## Results for films that contain silicon: density of states near the Fermi level and work function

The table below contains 12 films that contain silicon, together with their density of states near the Fermi level and work function as calculated in GPAW with PBEsol. The geometries used here come from a relaxation carried out beforehand with r2SCAN.

```
crystal,crystal structure,film,DOS within 0.2 eV of the Fermi level (states/eV per atom),work function (eV)
HfTiSiGe(010),P2_1/m,3.7 Å,1.15,4.153
PdPtSi2(010),Pmc2_1,18.0 Å,0.43,4.896
Pt2SiGe(100),Pmn2_1,5.4 Å,0.47,4.903
Zr2WSi2(100),P4/mbm,10.0 Å,0.81,3.945
MoSiC2(11-20),P3m1,6.2 Å,0.33,4.670
BaSi2(10-11),P6/mmm,17.3 Å,0.38,3.136
TaW2Si6(100),C2/m,15.8 Å,0.43,4.308
SrAlSi(11-20),P-6m2,10.6 Å,0.42,3.635
PdPtSiGe(010),Pmc2_1,6.1 Å,0.43,4.406
HfTiSi2Ge2(110),F222,10.7 Å,0.47,4.077
VSi2(11-20),P6_222,7.5 Å,0.70,4.419
Zr3Si(100),P4_2/n,10.9 Å,1.14,3.552
```

The largest work function in the table belongs to Pt2SiGe(100), at 4.903 eV, and the smallest to BaSi2(10-11), at 3.136 eV. There is no clear tendency linking the density of states near the Fermi level to the work function here. Averaged over the 3 crystals that contain platinum, the work function is 4.735 eV. For the remaining crystals the mean is 3.988 eV.